Crystals of space group Imm2: mean nearest-neighbour distance, bulk modulus and maximum zone-centre phonon frequency without LO shift

For this exercise I calculated the mean nearest-neighbour distance, bulk modulus and maximum zone-centre phonon frequency without LO shift of 9 crystals of space group Imm2 with PET-OMat-S, running UPET, and collected the results in the table below. The mean atomic mass in the table is not a result of the calculations. It follows from the formula alone.

\begin{tabular}{lrrrr}
\hline
crystal & mean nearest-neighbour distance (Å) & bulk modulus (GPa) & max. phonon at Γ, no LO shift (cm⁻¹) & mean atomic mass (u) \\
\hline
AlGa2N3 & 1.92 & 175.25 & 686.57 & 34.74 \\
Ta2NbMnO8 & 2.00 & 188.54 & 790.60 & 53.14 \\
Hf2MoCN2 & 2.20 & 256.84 & 658.51 & 82.16 \\
Al5As3P2 & 2.42 & 72.54 & 424.25 & 42.16 \\
Al7As6P & 2.45 & 69.35 & 419.79 & 47.81 \\
HfVAsP & 2.52 & 134.93 & 341.42 & 83.83 \\
In7As2P5 & 2.59 & 54.76 & 316.47 & 79.18 \\
BeHg2Te3 & 2.60 & 38.88 & 425.13 & 132.17 \\
BaAl2In2 & 2.97 & 42.40 & 260.38 & 84.19 \\
\hline
\end{tabular}

I see a tendency for mean nearest-neighbour distance and maximum zone-centre phonon frequency without LO shift to move in opposite directions, with some exceptions. There are exceptions, such as BeHg2Te3 and Al7As6P: BeHg2Te3 has the larger mean nearest-neighbour distance (2.60 Å against 2.45 Å), yet its maximum zone-centre phonon frequency without LO shift is higher (425.13 cm⁻¹ against 419.79 cm⁻¹).